The workflow computed ionisation energy and minimum direct gap for 11 films that contain sulfur. It used PBEsol as the method and the unnamed code as the program. The results are collected in the following table.

```
crystal	crystal structure	film	ionisation energy (eV)	minimum direct gap (eV)
Cu2GeSe2S(100)	Cmc2_1	17.3 Å	4.8	0.304
CdPbSeS(11-20)	R3m	8.3 Å	5.3	1.836
Mg2CdSeS2(100)	Cmc2_1	6.2 Å	6.1	2.656
Zn4TeSe2S(100)	I-42m	11.4 Å	4.8	0.761
InCdSbS(11-20)	R3m	6.6 Å	5.1	1.152
CaZrS3(010)	Pnma	7.4 Å	5.5	1.362
In2S3(11-20)	R-3c	6.6 Å	6.1	0.839
Zn4Se3S(11-20)	R3m	9.8 Å	5.7	1.917
MgCd5SeS5(10-10)	P31m	18.6 Å	6.1	1.604
Sn3Te2S(10-10)	P-3m1	7.5 Å	4.9	0.606
KBiS2(11-20)	R-3m	6.1 Å	4.3	0.832
```

For In2S3(11-20) the minimum direct gap is 0.839 eV, and for KBiS2(11-20) it is 0.832 eV. These are close. The ionisation energy is 6.1 eV and 4.3 eV, which is a clear difference. Sorting by minimum direct gap gives a rough picture of the ionisation energy. Crystals with a larger minimum direct gap mostly also have a higher ionisation energy. CdPbSeS(11-20) and In2S3(11-20) are an example of an exception. Although the minimum direct gap of CdPbSeS(11-20) is larger, at 1.836 eV against 0.839 eV, its ionisation energy is lower, at 5.3 eV against 6.1 eV.